Minimum direct gaps of crystals of space group R-3m

The following values of the minimum direct gaps refer to 11 crystals of space group R-3m and were obtained from HSE06@PBE calculations performed with GPAW 26.7.0. The crystal structures had been relaxed with PBEsol before these calculations were performed. The column giving the mean atomic mass follows from the formula and therefore carries no computational uncertainty.

| crystal | minimum direct gap (eV) | mean atomic mass (u) |
|---|---|---|
| K4HgAs2 | 1.43 | 72.4 |
| GaAs | 1.21 | 72.3 |
| InAgO2 | 2.53 | 63.7 |
| YInN2 | 3.06 | 57.9 |
| NaLuO2 | 3.34 | 57.5 |
| BaSrF4 | 8.94 | 50.2 |
| YSb5O12 | 4.68 | 49.4 |
| Na2IF | 2.68 | 48.0 |
| MgSnN2 | 3.27 | 42.8 |
| MgGeN2 | 4.11 | 31.2 |
| MgSiN2 | 6.66 | 20.1 |

The largest minimum direct gap in the table belongs to BaSrF4 (8.94 eV), the smallest to GaAs (1.21 eV). Taken as a whole, the data suggest that a larger minimum direct gap is usually accompanied by a lower mean atomic mass. An exception is NaLuO2 compared with Na2IF: its minimum direct gap is larger, 3.34 eV against 2.68 eV, yet its mean atomic mass, 57.5 u, is higher than the 48.0 u of Na2IF.